Here are 20 films that contain fluorine with their electron affinity and ionisation energy. Every value comes from an HSE06@PBE calculation in GPAW 26.7.0. Structure relaxation was done first, with PBEsol, and the values here build on those structures.

```json
[
  {"crystal": "CsF(110)", "crystal structure": "rock salt", "film": "12.6 Å", "electron affinity (eV)": 0.6, "ionisation energy (eV)": 6.8},
  {"crystal": "RbLiF2(001)", "crystal structure": "C2/c", "film": "7.7 Å", "electron affinity (eV)": 0.8, "ionisation energy (eV)": 7.8},
  {"crystal": "NaF(001)", "crystal structure": "rock salt", "film": "13.9 Å", "electron affinity (eV)": 0.9, "ionisation energy (eV)": 8.6},
  {"crystal": "SrCa2F6(10-10)", "crystal structure": "P-3m1", "film": "13.6 Å", "electron affinity (eV)": 1.2, "ionisation energy (eV)": 8.9},
  {"crystal": "CaF2(010)", "crystal structure": "Pnma", "film": "3.6 Å", "electron affinity (eV)": 1.3, "ionisation energy (eV)": 11.0},
  {"crystal": "BaIF(100)", "crystal structure": "P4/nmm", "film": "6.9 Å", "electron affinity (eV)": 1.4, "ionisation energy (eV)": 5.4},
  {"crystal": "LuF3(10-10)", "crystal structure": "P-3m1", "film": "10.1 Å", "electron affinity (eV)": 1.9, "ionisation energy (eV)": 11.1},
  {"crystal": "Rb3Sr3Se2C3O7F3(11-20)", "crystal structure": "–", "film": "8 Å, Se at the surface", "electron affinity (eV)": 2.0, "ionisation energy (eV)": 5.6},
  {"crystal": "SrCdF4(11-20)", "crystal structure": "R-3m", "film": "7.9 Å", "electron affinity (eV)": 2.2, "ionisation energy (eV)": 8.4},
  {"crystal": "Li3Al3Br2F10(110)", "crystal structure": "–", "film": "9 Å, Br at the surface", "electron affinity (eV)": 2.4, "ionisation energy (eV)": 8.2},
  {"crystal": "PbClF(100)", "crystal structure": "P4/nmm", "film": "10.2 Å", "electron affinity (eV)": 2.6, "ionisation energy (eV)": 7.1},
  {"crystal": "LiAlF4(110)", "crystal structure": "P-43m", "film": "8.8 Å", "electron affinity (eV)": 2.6, "ionisation energy (eV)": 11.5},
  {"crystal": "ZrSiN2F2(010)", "crystal structure": "–", "film": "7 Å, F at the surface", "electron affinity (eV)": 2.7, "ionisation energy (eV)": 6.7},
  {"crystal": "CsBrF(110)", "crystal structure": "I4/mmm", "film": "9.1 Å", "electron affinity (eV)": 2.7, "ionisation energy (eV)": 6.6},
  {"crystal": "Cs2InAgF6(110)", "crystal structure": "Fm-3m", "film": "9.6 Å", "electron affinity (eV)": 3.4, "ionisation energy (eV)": 7.7},
  {"crystal": "AgHF2(11-20)", "crystal structure": "R-3m", "film": "7.4 Å", "electron affinity (eV)": 3.7, "ionisation energy (eV)": 7.6},
  {"crystal": "Li2PtF6(001)", "crystal structure": "P4_2/mnm", "film": "18.3 Å", "electron affinity (eV)": 3.9, "ionisation energy (eV)": 8.5},
  {"crystal": "CsBrF6(11-20)", "crystal structure": "R-3", "film": "11.9 Å", "electron affinity (eV)": 3.9, "ionisation energy (eV)": 9.1},
  {"crystal": "GaF3(10-10)", "crystal structure": "R-3c", "film": "4.3 Å", "electron affinity (eV)": 5.2, "ionisation energy (eV)": 11.8},
  {"crystal": "PdF4(100)", "crystal structure": "I4_1md", "film": "6.6 Å", "electron affinity (eV)": 8.9, "ionisation energy (eV)": 10.3}
]
```

The largest electron affinity belongs to PdF4(100), at 8.9 eV, and the smallest electron affinity to CsF(110), at 0.6 eV. Knowing the ionisation energy here tells you little about the electron affinity.